### Values of maximum atomic spin moment and maximum gap near the Fermi level in a set of point defects in crystals that contain germanium

Below are LDA values of maximum atomic spin moment and maximum gap near the Fermi level for 9 point defects in crystals that contain germanium, all calculated with CP2K. Before the property calculations, each structure was relaxed with PBE.

```
crystal     crystal structure                                      defect  max. spin moment of an atom (μB)  max. gap near the Fermi level (eV)
Ge2SnN4                  Imma  Ge vacancy (6-fold site), cell of 27 atoms                              0.00                               0.495
Ge3N4                   Fd-3m                  Al-doped, cell of 28 atoms                              0.10                               1.920
Mg2TiGeO6                  R3         Mg-on-Ge antisite, cell of 40 atoms                              0.27                               3.062
Mg4SiGeO8                Ima2                  Ag-doped, cell of 28 atoms                              0.40                               1.492
Si2Ge3SnN8                 Pm           Cu interstitial, cell of 29 atoms                              0.40                               1.156
Ge3Sn3N8                  P-6                                    6.25% Si                              0.59                               0.205
Si2GeN4                 I-42d                Si vacancy, cell of 27 atoms                              0.71                               2.433
Si5GeN8                    Pm                   C-doped, cell of 28 atoms                              0.73                               2.832
SiGe5N8                   I-4  Ge vacancy (site 1 of 2), cell of 27 atoms                              0.74                               1.321
```

Within these crystals, the maximum atomic spin moment gives little guide to the maximum gap near the Fermi level. The 5 crystals that contain silicon have a mean maximum atomic spin moment of 0.60 μB, the others one of 0.24 μB. The Ge vacancy in Ge2SnN4 sits at the bottom of the maximum atomic spin moment range with 0.00 μB, and the Ge vacancy in SiGe5N8 at the top with 0.74 μB.